Here are 11 films with (100) faces. We calculated their ionisation energy, electron affinity and band gap with SCAN, using VASP. The geometries here were relaxed with PBE first. These calculations used them as they were.

| crystal | crystal structure | film | ionisation energy (eV) | electron affinity (eV) | band gap (eV) |
|---|---|---|---|---|---|
| Li2AgSb(100) | Cmcm | 4.0 Å | 3.055 | 2.7 | 0.3 |
| Si5Ge(100) | Imm2 | 7.8 Å, H-capped | 4.928 | 3.5 | 1.5 |
| Si2Sn(100) | C2/m | 6.2 Å, H-capped | 5.023 | 3.7 | 1.3 |
| Si5Ge2C(100) | I-4 | 10.5 Å | 5.027 | 4.5 | 0.5 |
| Al2Ga3Sb2As3(100) | I-4m2 | 4.2 Å | 5.191 | 4.0 | 1.1 |
| SrHfO3(100) | I4/mcm | 5.8 Å | 5.556 | 1.5 | 4.0 |
| In2SeS(100) | Pmn2_1 | 6.1 Å | 5.580 | 4.7 | 0.9 |
| CaMgH4(100) | P2_1/m | 17.3 Å | 6.158 | 3.2 | 2.9 |
| YTaO4(100) | I-4m2 | 8.0 Å | 6.877 | 2.9 | 4.0 |
| BaBrCl(100) | P4/nmm | 9.9 Å | 7.083 | 1.7 | 5.4 |
| GeO2(100) | rutile | 20.1 Å | 8.716 | 6.7 | 2.0 |

Which crystal has the highest ionisation energy? That's GeO2(100), at 8.716 eV. The lowest belongs to Li2AgSb(100), at 3.055 eV. Put the ionisation energy next to the band gap. Mostly, when one goes up, so does the other. But look at In2SeS(100) and Si5Ge(100). In2SeS(100) has the higher ionisation energy, 5.580 eV against 4.928 eV. Yet its band gap is smaller: 0.9 eV against 1.5 eV. The ionisation energy of SrHfO3(100) is 5.556 eV. For In2SeS(100) it's 5.580 eV. Almost the same. But the band gap is 4.0 eV for one and 0.9 eV for the other. Mean ionisation energy: 7.050 eV for the 3 crystals that contain oxygen, 5.256 eV for the others.